These are calculated values, not measured ones: substitution energy and maximum atomic spin moment for 9 arsenic-doped crystals, computed with PBEsol using VASP.

| crystal | crystal structure | defect | substitution energy (eV) | max. spin moment of an atom (μB) |
|---|---|---|---|---|
| NiCN2 | Cmcm | As-doped, cell of 32 atoms | 2.7 | 1.14 |
| Co3RuSi4 | R3 | As-doped, cell of 32 atoms | 1.2 | 0.19 |
| GeP | – | As-doped, sheet, cell of 36 atoms | 1.2 | 0.08 |
| Fe3Si | Fm-3m | As-doped, cell of 32 atoms | 1.1 | 2.49 |
| ZnO | zinc blende | As-doped, cell of 32 atoms | 2.9 | 0.24 |
| NaLuS2 | R-3m | As-doped, cell of 28 atoms | 3.4 | 0.25 |
| Fe3Sn | Fm-3m | As-doped, cell of 32 atoms | −0.7 | 2.60 |
| Mg6ZnCdO8 | P4/mmm | As-doped, cell of 32 atoms | 7.8 | 0.26 |
| Ga2S3 | Cc | As-doped, cell of 40 atoms | 2.0 | 0.17 |

Of all entries, As-doped Fe3Sn has the largest maximum atomic spin moment (2.60 μB), while the maximum atomic spin moment of As-doped GeP is smallest (0.08 μB). There is no clear trend between the substitution energy and the maximum atomic spin moment here. Only neutral defects are considered, with the pure elements as the source and sink of atoms.